**Sheets that contain magnesium: calculated band gap, layer spacing and energy above the bulk**

For 6 sheets that contain magnesium, the band gap, layer spacing and energy above the bulk were obtained from r2SCAN+D3(BJ) calculations in the unnamed plane-wave code and are collected in the following table.

| crystal | form | band gap (eV) | layer spacing (Å) | energy above the bulk (J/m²) |
|---|---|---|---|---|
| MgSn5O6 | 2 layers | 1.2 | 4.850 | 0.46 |
| MgI2 | 2 layers | 4.3 | 6.907 | 0.19 |
| MgPSe3 | 2 layers | 2.5 | 6.742 | 0.29 |
| MgAl2H8 | 3 layers | 5.3 | 5.723 | 0.40 |
| MgMn2O8 | 3 layers | 1.9 | 5.737 | 0.34 |
| MgSn2O3 | 2 layers | 0.6 | 4.869 | 0.33 |

The highest energy above the bulk in the table is found for MgSn5O6 (0.46 J/m²), and the lowest for MgI2 (0.19 J/m²). A higher energy above the bulk is generally accompanied by a smaller layer spacing, although the trend is not strict. An exception is found for MgAl2H8 and MgSn2O3. The energy above the bulk of MgAl2H8 is higher (0.40 J/m² against 0.33 J/m²), yet its layer spacing is larger (5.723 Å against 4.869 Å). For the 3 crystals that contain oxygen, the energy above the bulk averages 0.38 J/m², against 0.29 J/m² for all other entries.